A comparison of density and volume per atom in elemental crystals

The table below lists the density and volume per atom of 8 elemental crystals, calculated with PBE in VASP.

```
crystal    density (g/cm³)  volume per atom (Å³)
Cs (Pbcm)             1.77                 124.8
C (P4/m)              2.06                   9.7
C (P-4m2)             2.63                   7.6
Sc (Cmcm)             3.02                  24.7
In (Cmcm)             6.92                  27.5
Sn (fcc)              7.04                  28.0
Bi (P1)               9.55                  36.3
Re (Ia-3)            15.40                  20.1
```

Cs shows the largest volume per atom in the set, 124.8 Å³, while the smallest volume per atom, 7.6 Å³, is found for C (P-4m2). No clear relation between volume per atom and density is apparent in this table. The density of a crystal is obtained as the mean atomic mass divided by the volume per atom. In units of u and Å³, a factor of 1.6605 converts this to g/cm³.